For 9 crystals that contain silicon, density of states near the Fermi level, mean nearest-neighbour distance and formation energy were calculated with PW91, using GPAW 26.7.0. The results are tabulated below. The mass column is derived from the formula alone.

```
crystal      structure  DOS within 0.2 eV of the Fermi level (states/eV per atom)  mean nearest-neighbour distance (Å)  mean atomic mass (u)  formation energy (eV/atom)
SiPb         CsCl type                                                        0.6                                3.153                117.64                        0.59
SiPb             I-4m2                                                        0.5                                2.901                117.64                        0.55
PdPtSi    half-Heusler                                                        0.5                                2.487                109.86                       -0.65
PtSi          wurtzite                                                        0.3                                2.347                111.58                       -0.38
TaSiC2            P3m1                                                        0.3                                1.972                 58.26                       -0.03
Si2SnPb5          P3m1                                                        0.3                                2.747                151.36                        0.30
PtSi             P2_13                                                        0.3                                2.469                111.58                       -0.43
SiPb       zinc blende                                                        0.1                                2.715                117.64                        0.42
Si2Ge5Sn          P3m1                                                        0.1                                2.470                 67.25                        0.06
```

Formation energy ranges from -0.65 eV/atom for PdPtSi to 0.59 eV/atom for SiPb (CsCl type). Crystals with a higher formation energy mostly have a larger mean nearest-neighbour distance as well. An exception: TaSiC2 has a higher formation energy than PdPtSi (-0.03 eV/atom, -0.65 eV/atom), while its mean nearest-neighbour distance of 1.972 Å is smaller than the 2.487 Å of PdPtSi. For the 3 crystals that contain platinum, the mean formation energy comes to -0.49 eV/atom. The other crystals give 0.32 eV/atom.